The table below gives distance to the site's neighbours and change in volume per atom for 10 point defects in crystals that contain boron. All values were obtained from PBE calculations carried out in GPAW.

```
crystal,crystal structure,defect,mean distance to neighbours (Å),change in volume (%)
WB2,P6_3/mmc,25% Ta,2.403,1.5
B2AsN,P-4m2,25% S,1.973,-2.3
LuNi2B2C,I4/mmm,25% N,1.341,-0.6
FeB4,Pnnm,"Mo-doped, cell of 40 atoms",2.226,2.4
GaB2As3,Imm2,25% C,2.118,-0.3
BAs,zinc blende,"Ge-doped, cell of 32 atoms",2.096,0.0
CrWB8,C2/m,6.25% C,1.753,-0.8
GaBP2,R3m,14.3% Cd,2.424,0.6
B6As,R-3m,"Ge-doped, cell of 28 atoms",2.121,5.0
Al2B3As5,C2,11.1% Ge,2.453,3.3
```

The values of the change in volume per atom span a range between B2AsN with 25% S, at -2.3 %, and Ge-doped B6As, at 5.0 %. In general, the change in volume per atom is larger where the distance to the site's neighbours is larger, with some exceptions. An example that departs from the trend is GaBP2 with 14.3% Cd. Its distance to the site's neighbours of 2.424 Å lies above the 2.121 Å of Ge-doped B6As, yet its change in volume per atom is smaller: 0.6 % against 5.0 %. GaB2As3 with 25% C and Ge-doped B6As have nearly the same distance to the site's neighbours, 2.118 Å and 2.121 Å, but clearly different changes in volume per atom, -0.3 % and 5.0 %.